**Minimum direct gap, ionisation energy and electron affinity for films that contain silicon**

For 10 films that contain silicon, SIESTA 5.4.2 calculations at the LDA level give the minimum direct gap, ionisation energy and electron affinity shown below. Before these calculations, each structure was relaxed with PBE.

```
crystal,crystal structure,film,minimum direct gap (eV),ionisation energy (eV),electron affinity (eV)
Si5Ge(010),Imm2,"11.7 Å, H-capped",0.90,4.678,3.8
Si2Sn(100),I-4m2,"6.2 Å, H-capped",0.94,4.690,3.8
SiGe5(100),I-4m2,"6.1 Å, H-capped",1.42,4.708,3.5
ZnSiN2(11-20),R3m,6.2 Å,1.57,5.839,4.3
SiGeSn2(11-20),P3m1,"6.4 Å, H-capped",1.67,5.039,3.5
SnSiO4(100),P-42_1m,6.8 Å,1.75,7.806,6.1
Si3N4(0001),P6_3/m,5.9 Å,2.20,6.316,4.1
Si2N2O(010),Cmc2_1,5.5 Å,2.62,6.647,4.2
SiC(10-10),P6_3mc,"5.4 Å, H-capped",3.10,5.241,2.1
SiO2(0001),P3_221,9.2 Å,3.69,8.668,5.0
```

Electron affinity ranges from 2.1 eV for SiC(10-10) to 6.1 eV for SnSiO4(100). A higher ionisation energy tends to go with a larger electron affinity.

Against this tendency, the ionisation energy of SiC(10-10) exceeds that of Si5Ge(010) (5.241 eV against 4.678 eV), while its electron affinity is smaller: 2.1 eV against 3.8 eV. The 3 crystals that contain oxygen have a mean electron affinity of 5.1 eV. The others average 3.6 eV.